Using PET-OMat-S as implemented in UPET, we computed the densities of 8 crystals that contain silicon. The table below summarizes these values. No calculation is needed for the mean atomic mass, which follows from the formula of each crystal.

| crystal | density (g/cm³) | mean atomic mass (u) |
|---|---|---|
| MgCu2SiTe4 (I-4) | 5.04 | 86.24 |
| Ca2TiSiO6 (Fm-3m) | 3.99 | 25.21 |
| CoPt3SiGe3 (Pm) | 11.89 | 111.27 |
| MnFePdSi (F-43m) | 8.04 | 61.32 |
| Zr2HfTi4NbSi8 (Pmm2) | 5.56 | 54.37 |
| LaTiSi2 (Pmn2_1) | 5.11 | 60.74 |
| HfSiO4 (Cmmm) | 7.24 | 45.10 |
| VCo2Si6 (P-3m1) | 4.55 | 37.48 |

The density and the mean atomic mass largely move together, so a higher density mostly comes with a higher mean atomic mass. The trend does not hold for HfSiO4 and MgCu2SiTe4. Although the density of HfSiO4, 7.24 g/cm³, is higher than that of MgCu2SiTe4, 5.04 g/cm³, its mean atomic mass is lower, at 45.10 u against 86.24 u. The atoms of MgCu2SiTe4 take up more space than those of HfSiO4, at 28.41 Å³ compared with 10.34 Å³, and this outweighs their greater mass, making MgCu2SiTe4 the less dense crystal. The mean density is 4.89 g/cm³ among the 3 crystals that contain titanium and 7.35 g/cm³ among the rest.